Comparison of maximum atomic spin moment and density of states near the Fermi level across point defects in crystals that contain chromium

This table collects the maximum atomic spin moment and density of states near the Fermi level of 11 point defects in crystals that contain chromium. The values come from LDA calculations carried out in CP2K 2026.2. Prior to the calculations, each structure was relaxed using PBEsol.

| crystal | crystal structure | defect | max. spin moment of an atom (μB) | DOS within 0.4 eV of the Fermi level (states/eV per atom) |
|---|---|---|---|---|
| Ti2CrN3 | P-3m1 | N vacancy (next to 6 Ti), cell of 23 atoms | 0.0 | 0.88 |
| ZrTi3CrN5 | I4mm | 16.7% Sn | 0.0 | 0.69 |
| CrMoN2 | P6_3/mmc | Cr vacancy, cell of 31 atoms | 1.1 | 0.53 |
| Cr4InAgSe8 | F-43m | Ag-on-Se antisite (next to 3 Cr and 1 In), cell of 28 atoms | 3.3 | 0.20 |
| Cr2GeC | P6_3/mmc | O interstitial, cell of 33 atoms | 0.0 | 0.91 |
| Cr2Se3 | R-3 | Cr vacancy (site 3 of 3), cell of 29 atoms | 3.0 | 0.46 |
| CrFeB4 | P-6m2 | B vacancy (site 1 of 2), cell of 23 atoms | 0.7 | 0.52 |
| Cr5P4I4 | P3m1 | Te-doped, cell of 26 atoms | 3.0 | 0.37 |
| Cr2CuSe4 | spinel | Ga-doped, cell of 28 atoms | 3.1 | 0.29 |
| CrMo2N3 | P-6m2 | N interstitial, cell of 25 atoms | 0.0 | 0.55 |
| Zn3CrAs2Cl2 | Cmm2 | As vacancy, cell of 31 atoms | 4.1 | 0.22 |

Dividing the table by whether the crystals contain nitrogen gives 4 crystals with a mean maximum atomic spin moment of 0.3 μB and a remainder with a mean of 2.5 μB. Where the maximum atomic spin moment is larger, the density of states near the Fermi level is mostly lower. The Cr vacancy in CrMoN2 and the B vacancy in CrFeB4 depart from this. The Cr vacancy in CrMoN2 has the larger maximum atomic spin moment (1.1 μB against 0.7 μB), yet its density of states near the Fermi level is higher (0.53 states/eV per atom against 0.52 states/eV per atom).